**Computed work function, density of states near the Fermi level and surface energy of films with (11-20) faces that contain molybdenum**

VASP was used to compute the work function, density of states near the Fermi level and surface energy of 8 films with (11-20) faces that contain molybdenum with r2SCAN. The table collects the results.

| crystal | crystal structure | film | work function (eV) | DOS within 0.2 eV of the Fermi level (states/eV per atom) | surface energy (J/m²) |
|---|---|---|---|---|---|
| MoB2(11-20) | P6/mmm | 13.6 Å | 5.262 | 0.5 | 2.200 |
| MoP(11-20) | WC type | 9.6 Å | 4.593 | 0.8 | 2.578 |
| V6Mo(11-20) | R-3 | 11.1 Å | 4.151 | 1.4 | 3.077 |
| WMoN2(11-20) | P-6m2 | 4.3 Å | 4.289 | 0.6 | 2.175 |
| HfMoN2(11-20) | P-6m2 | 3.6 Å | 3.085 | 0.6 | 1.593 |
| Mo2O3(11-20) | R-3c | 9.3 Å | 4.043 | 0.3 | 2.150 |
| MoSiC2(11-20) | P3m1 | 7.7 Å | 4.596 | 0.5 | 2.035 |
| MoGeO2(11-20) | R-3m | 5.6 Å | 4.289 | 0.3 | 0.940 |

There is a clear trend. A higher surface energy tends to come with a higher density of states near the Fermi level. A few crystals may break it. Not every crystal fits. MoB2(11-20) has a higher surface energy than HfMoN2(11-20), 2.200 J/m² against 1.593 J/m². Yet its density of states near the Fermi level is lower, 0.5 states/eV per atom against 0.6 states/eV per atom.